We use MACE 0.3.16 with MACE-MPA-0+D3(BJ) to calculate the formation energy, mean nearest-neighbour distance and density of 11 crystals that contain strontium. The table shows the results.

| crystal | structure | formation energy (eV/atom) | mean nearest-neighbour distance (Å) | density (g/cm³) |
|---|---|---|---|---|
| K2SrH2Br2 | P4/mmm | −1.2756 | 2.7905 | 2.5 |
| Sr2LaNbO6 | Fm-3m | −3.0832 | 2.2418 | 5.2 |
| Sr2ZrHfO6 | P4/mmm | −3.5210 | 2.2365 | 6.3 |
| SrCaHf2O6 | P4/mmm | −3.5492 | 2.2193 | 7.0 |
| Sr2ZrSnO6 | Pmm2 | −2.9515 | 2.2003 | 5.7 |
| Sr2ScBiO6 | R-3 | −2.6943 | 2.1811 | 6.2 |
| Sr2CaHf2O7 | I4mm | −3.4942 | 2.1613 | 6.6 |
| Sr3HfTiO7 | I4mm | −3.4129 | 2.1355 | 6.0 |
| SrCaTi2O6 | P4/mmm | −3.3524 | 2.1052 | 4.5 |
| SrLi2Nb2O7 | I4/mmm | −2.8118 | 2.0515 | 4.6 |
| Sr2MgB2O6 | C2/m | −3.0431 | 1.6677 | 4.2 |

The formation energy and the density mostly move in opposite directions: a higher formation energy usually comes with a lower density. Sr2ScBiO6 does not follow this trend. Its formation energy is higher than that of SrCaTi2O6 (−2.6943 eV/atom against −3.3524 eV/atom), but its density is higher (6.2 g/cm³ against 4.5 g/cm³).

The mean density is 6.5 g/cm³ for the 4 crystals that contain hafnium, compared with 4.7 g/cm³ for the rest of the table. Of all the crystals here, SrCaHf2O6 shows the highest density, at 7.0 g/cm³, while K2SrH2Br2 shows the lowest density, at 2.5 g/cm³.